### Calculated Poisson's ratio, Grüneisen parameter and shear modulus of crystals that contain oxygen

The table below lists the Poisson's ratio, Grüneisen parameter and shear modulus of 8 crystals that contain oxygen, as calculated with PET-OMAD-S in UPET.

| crystal | structure | Poisson's ratio | Grüneisen parameter at 300 K | shear modulus (GPa) |
|---|---|---|---|---|
| MgZn3O4 | Cm | 0.365 | 0.497 | 40 |
| ScNbO4 | P2/c | 0.337 | 0.744 | 61 |
| Ta2PbO6 | P-31m | 0.313 | 0.831 | 42 |
| TiO2 | C2/m | 0.351 | 0.837 | 62 |
| Hf3SiO8 | Immm | 0.295 | 1.033 | 105 |
| Sr2WMoO8 | I-4 | 0.302 | 1.115 | 32 |
| GaInO3 | P6_3/mmc | 0.314 | 1.184 | 76 |
| AlBO3 | R-3c | 0.232 | 1.227 | 133 |

For most entries, a higher Poisson's ratio is accompanied by a smaller Grüneisen parameter. GaInO3 and Hf3SiO8 run against this tendency. Although GaInO3 has the higher Poisson's ratio (0.314, compared with 0.295 for Hf3SiO8), its Grüneisen parameter of 1.184 is larger than the 1.033 of Hf3SiO8.